**Volume per atom and bulk modulus of crystals that contain nickel**

All entries are calculated values: the volume per atom and bulk modulus of 12 crystals that contain nickel, computed with PBE using the unnamed code.

| crystal | structure | volume per atom (Å³) | bulk modulus (GPa) |
|---|---|---|---|
| CsNiCl3 | P6_3/mmc | 28.23 | 15 |
| NiPtRh2Pb8 | P422 | 23.12 | 75 |
| NiRuSiSn | Pmn2_1 | 15.95 | 140 |
| InNiCuAg | P4/mmm | 15.40 | 112 |
| Al3Ga3Ni2Pt2 | Pm | 15.34 | 133 |
| TiNiGe2 | Pmn2_1 | 15.03 | 108 |
| Ni2AuSn | P4_2/mmc | 15.01 | 143 |
| Zr2Ni2PtRuSi4 | C222 | 14.87 | 179 |
| NiPtSiGe | Pmc2_1 | 14.49 | 155 |
| TiNi | CsCl type | 13.64 | 160 |
| CoNiF4 | Cmmm | 11.75 | 105 |
| FeCo2Ni | P4/mmm | 11.11 | 198 |

Volume per atom and bulk modulus are negatively correlated in this set: crystals whose volume per atom is larger mostly have a lower bulk modulus. NiRuSiSn and CoNiF4 run counter to this tendency. With 15.95 Å³, NiRuSiSn has a larger volume per atom than CoNiF4 with 11.75 Å³, but a higher bulk modulus: 140 GPa compared with 105 GPa. With 28.23 Å³, CsNiCl3 has the largest volume per atom of all entries, whereas the volume per atom of FeCo2Ni, 11.11 Å³, is the smallest.